## Crystals of space group P-6m2 that contain ruthenium compared by mean nearest-neighbour distance, net spin moment per atom and degree of spin polarisation near the Fermi level

Calculated values of mean nearest-neighbour distance, net spin moment per atom and degree of spin polarisation near the Fermi level for 7 crystals of space group P-6m2 that contain ruthenium are collected in the table. The calculations used PBEsol in VASP.

| crystal | mean nearest-neighbour distance (Å) | net moment per atom (μB) | degree of spin polarisation (%) |
|---|---|---|---|
| CoRu2Mo | 2.5715 | 0.33 | 1 |
| CoRu7 | 2.5893 | 0.12 | 2 |
| Al2Co3Ru3 | 2.5628 | 0.51 | 11 |
| Co6RuW | 2.4584 | 0.41 | 13 |
| NbRuBr2N2 | 2.1927 | 0.58 | 35 |
| Co2NiRu | 2.4610 | 0.81 | 35 |
| CoNi2Ru | 2.4725 | 0.65 | 36 |

CoRu7 shows the largest mean nearest-neighbour distance here (2.5893 Å), NbRuBr2N2 the smallest (2.1927 Å). Crystals with a higher degree of spin polarisation near the Fermi level mostly have a smaller mean nearest-neighbour distance, though not without exceptions. CoNi2Ru runs against this: its degree of spin polarisation near the Fermi level is higher than that of Co6RuW (36 % against 13 %), yet its mean nearest-neighbour distance, 2.4725 Å, is larger than the 2.4584 Å of Co6RuW.